Crystals that contain arsenic: calculated band gaps

The table gives the band gaps calculated for 8 crystals that contain arsenic. The calculations were performed with VASP 6.6.1 at the RS-DDH level. The structures used here were obtained from a preceding relaxation with r2SCAN. The mean atomic mass was obtained from the formula and not from the calculations.

| crystal | mean atomic mass (u) | band gap (eV) |
|---|---|---|
| Al3As2P (I-4m2) | 43.63 | 2.1 |
| AlIn5As2P4 (P3m1) | 72.90 | 0.7 |
| Ag2AsPN4 (I-4) | 47.21 | 2.7 |
| AgAsN2 (I-42d) | 52.70 | 1.8 |
| AlIn2AsP2 (I-4m2) | 65.58 | 1.4 |
| Al3SbAs2 (I-4m2) | 58.76 | 1.7 |
| AlGa2AsP2 (I-4m2) | 50.55 | 2.0 |
| AlAs (P4_2/mnm) | 50.95 | 2.0 |

The band gap ranges from 0.7 eV for AlIn5As2P4 to 2.7 eV for Ag2AsPN4. In most cases, the mean atomic mass is lower where the band gap is larger. This tendency does not hold for Ag2AsPN4 and Al3As2P. Although Ag2AsPN4 has the larger band gap of the two (2.7 eV against 2.1 eV), its mean atomic mass, 47.21 u, is higher than that of Al3As2P, 43.63 u.